## Computed volume per atom and density for crystals of space group R-3m that contain selenium

For 8 crystals of space group R-3m that contain selenium we calculated the volume per atom and density with PBEsol, using VASP. The results are collected in the table below. The mean atomic mass in the table is not a calculated result. It follows directly from the formula.

| crystal | mean atomic mass (u) | volume per atom (Å³) | density (g/cm³) |
|---|---|---|---|
| Bi4Se3 | 153.26 | 29.6 | 8.592 |
| Bi2Te2Se | 150.43 | 33.3 | 7.494 |
| Cd2SnSe3 | 96.74 | 24.9 | 6.449 |
| Sb2Se3 | 96.09 | 26.3 | 6.074 |
| LiBiSe2 | 93.47 | 23.4 | 6.633 |
| SnSe2 | 92.22 | 27.0 | 5.678 |
| CdSe2 | 90.12 | 22.7 | 6.598 |
| Sr2SeS | 71.57 | 28.3 | 4.205 |

Sorting by density and by mean atomic mass gives broadly similar orders, since crystals with a higher density tend to have a higher mean atomic mass. When LiBiSe2 and Cd2SnSe3 are compared, the tendency is reversed: LiBiSe2 has the higher density, 6.633 g/cm³ against 6.449 g/cm³, yet its mean atomic mass is lower, 93.47 u against 96.74 u. The highest density in the table belongs to Bi4Se3, and the lowest density belongs to Sr2SeS.